### Computed distance to the site's neighbours and change in volume per atom for a set of point defects in crystals that contain lead

For each of 7 point defects in crystals that contain lead, we calculated the distance to the site's neighbours and change in volume per atom with PBE+D3(BJ), using VASP, and the results are collected in the table below.

```
crystal,crystal structure,defect,mean distance to neighbours (Å),change in volume (%)
ZnPb3O4,P4mm,16.7% In,2.22,-1.905
GePb2C,P-4m2,25% P,2.70,-0.982
Sn3PbO4,P4mm,16.7% Ga,2.14,-4.747
SnPbI4,R-3m,"Sb-doped, cell of 24 atoms",3.14,0.436
ZnPbSeS,P3m1,"Sb-doped, cell of 32 atoms",2.69,-1.185
CdPbI4,P3m1,"Au-doped, cell of 24 atoms",3.01,-0.178
Ge2SnPb,P-4m2,25% P,2.68,0.268
```

The distance to the site's neighbours ranges from 2.14 Å for Sn3PbO4 with 16.7% Ga up to 3.14 Å for Sb-doped SnPbI4. The change in volume per atom follows the distance to the site's neighbours fairly well here. In most pairs of crystals, the one with the larger distance to the site's neighbours also has the larger change in volume per atom. GePb2C with 25% P and Ge2SnPb with 25% P are an example that does not fit. Although the distance to the site's neighbours of GePb2C with 25% P is larger (2.70 Å, versus 2.68 Å for Ge2SnPb with 25% P), its change in volume per atom is smaller (-0.982 %, versus 0.268 %).